Elastic constant C12 and Young's modulus of crystals that contain tin from calculation

For 11 crystals that contain tin, we calculated the elastic constant C12 and Young's modulus with PBEsol, using VASP. The results are given below.

| crystal | structure | C12 (GPa) | Young's modulus (GPa) |
|---|---|---|---|
| VCo2Sn | Heusler | 171.28 | 187.95 |
| ZrSi3GeSnN8 | R3m | 137.24 | 317.59 |
| ThSn3 | Cu3Au type | 62.96 | 92.18 |
| CeSn3 | Cu3Au type | 53.07 | 99.50 |
| Si9Sn | I-4 | 48.98 | 138.19 |
| Si2Sn | P-3m1 | 41.42 | 104.43 |
| CaSn3 | Cu3Au type | 39.02 | 61.84 |
| BeSnSb2 | I-42d | 38.73 | 77.05 |
| SiGe2Sn3 | P3m1 | 33.94 | 70.18 |
| Sn2TeS | R-3m | 28.64 | 77.50 |
| CaSn3Se4 | Pm-3m | 13.93 | 75.11 |

Where the Young's modulus is higher, the elastic constant C12 is usually higher too. Sn2TeS departs from this trend. Its Young's modulus is higher than that of CaSn3 (77.50 GPa against 61.84 GPa), yet its elastic constant C12 is lower (28.64 GPa against 39.02 GPa).